# Maximum atomic spin moment and band gap on the k-point mesh of crystals of three elements

Calculated maximum atomic spin moment and band gap on the k-point mesh of 12 crystals of three elements. Method PBE+U, program VASP 6.6.1. Zero stands for any gap under 0.1 eV. Unlike the other columns, mean atomic mass follows directly from the formula.

| crystal | structure | mean atomic mass (u) | max. spin moment of an atom (μB) | gap on the k-point mesh (eV) |
|---|---|---|---|---|
| Na4FeF7 | F-43m | 23 | 4.5 | 4.2 |
| SrCr2F8 | C2/m | 31 | 2.9 | 2.7 |
| VMoO5 | P4/n | 32 | 1.0 | 2.3 |
| K2CoO2 | P2_1/c | 34 | 2.5 | 2.2 |
| V3SbF12 | Im-3m | 31 | 1.9 | 1.4 |
| EuMgAg | Pnma | 95 | 6.8 | 0.0 |
| GdRuSi3 | Pm-3m | 69 | 6.9 | 0.0 |
| EuMn4P12 | Im-3 | 44 | 6.7 | 0.0 |
| Ga2Ni2O5 | P6_3/mmc | 37 | 1.7 | 0.0 |
| Cs2EuAs5 | Cmc2_1 | 99 | 6.8 | 0.0 |
| InCo8O13 | R-3 | 36 | 2.9 | 0.0 |
| Gd3Ga2Rh2 | Pbcm | 117 | 7.0 | 0.0 |

Where mean atomic mass is higher, maximum atomic spin moment is mostly larger as well. An exception is Ga2Ni2O5: its mean atomic mass is higher than that of Na4FeF7 (37 u against 23 u), yet its maximum atomic spin moment is smaller (1.7 μB against 4.5 μB).